The table below lists the volume per atom, density and formation energy of 14 crystals that contain silicon, calculated with PBE in VASP 6.6.1. Unlike the other columns, the mean atomic mass comes from the formula alone, not from the calculations.

```
crystal              volume per atom (Å³)  mean atomic mass (u)  density (g/cm³)  formation energy (eV/atom)
Ta2Si (I4/mcm)                       16.2                   130           13.284                       −0.55
SiSn2Pb (Pmm2)                       34.0                   118            5.777                        0.23
TaWSi2Ge2 (P4mm)                     15.1                    94           10.410                       −0.19
HgPdSi2 (Cmcm)                       17.9                    91            8.410                        0.02
Zr2PtWSi4 (Pm)                       16.6                    84            8.410                       −0.54
Al3Pd4Si (R3)                        14.6                    67            7.616                       −0.81
Zr2Nb2Si3Ge (Pm)                     16.9                    66            6.449                       −0.69
YAlCo3Si (P6_3/mmc)                  14.1                    53            6.277                       −0.55
Al2Ni7Si2 (P-6m2)                    11.9                    47            6.585                       −0.48
Mg3SiSn2N6 (P31m)                    13.1                    35            4.447                       −0.47
CaGaSiH (P3m1)                       17.3                    35            3.333                       −0.37
ZrSi2O6 (C2)                         16.4                    27            2.746                       −2.95
Si9C (I-4m2)                         18.2                    26            2.421                        0.17
ZrSi6C7 (I-4m2)                      11.3                    25            3.614                       −0.15
```

At the two ends of the density range stand Ta2Si, at the top with 13.284 g/cm³, and Si9C, at the bottom with 2.421 g/cm³. Crystals with a higher mean atomic mass tend to have a higher density as well, though not without exceptions. SiSn2Pb goes against the trend when set beside Al3Pd4Si. Its mean atomic mass is higher, 118 u against 67 u, while its density is lower, 5.777 g/cm³ against 7.616 g/cm³. One might expect SiSn2Pb to be denser than Al3Pd4Si, since its atoms are heavier. They also take up more room, however (34.0 Å³ per atom against 14.6 Å³), and this outweighs the extra mass. Likewise, ZrSi2O6 has a higher mean atomic mass than ZrSi6C7 (27 u and 25 u), and yet the density is lower for ZrSi2O6, with 2.746 g/cm³ as opposed to 3.614 g/cm³ for ZrSi6C7. For ZrSi2O6 the volume per atom is 16.4 Å³, while for ZrSi6C7 it is 11.3 Å³. This difference is why ZrSi2O6 is the less dense crystal, even though its atoms are heavier.